### Comparison of longitudinal speed of sound, mean nearest-neighbour distance and shear modulus across crystals that contain magnesium

Calculations with PET-OMAD-S in UPET were carried out for 12 crystals that contain magnesium, and the resulting longitudinal speed of sound, mean nearest-neighbour distance and shear modulus are tabulated below.

```
crystal             structure  longitudinal speed of sound (km/s)  mean nearest-neighbour distance (Å)  shear modulus (GPa)
MgAl4GeN6                  Cm                                9.27                                 1.88                  103
RbMgF3       cubic perovskite                                5.63                                 2.20                   44
Mg3ZnSe4                 R-3m                                4.94                                 2.69                   37
Mg8SiSn3                Pm-3m                                4.81                                 2.82                   26
SrMg2Si2                P-3m1                                4.72                                 2.81                   13
MgWH2O5                   P-1                                4.41                                 1.54                   26
Y3Mg2Zn                 P-3m1                                4.27                                 3.15                   24
BaMgAgGe2               I-4m2                                4.12                                 2.80                   36
Mg2Zn2Te3Se               R3m                                3.72                                 2.62                   15
MgZn2Te3                I-4m2                                3.66                                 2.66                   18
Mg2GaAgTe4              I-42m                                3.47                                 2.69                   15
MgCd3Te4                P-4m2                                3.22                                 2.80                   12
```

As a rule, though not without exceptions, the shear modulus is higher for those crystals whose longitudinal speed of sound is higher. An exception to this is found in SrMg2Si2 and BaMgAgGe2. The longitudinal speed of sound of SrMg2Si2 is higher (4.72 km/s against 4.12 km/s), yet its shear modulus is lower, at 13 GPa compared with 36 GPa. A mean longitudinal speed of sound of 3.52 km/s is obtained for the 4 crystals that contain tellurium, and one of 5.27 km/s for the rest. At one end of the range lies MgAl4GeN6, whose longitudinal speed of sound of 9.27 km/s is the highest in the table. At the other end lies MgCd3Te4, with 3.22 km/s.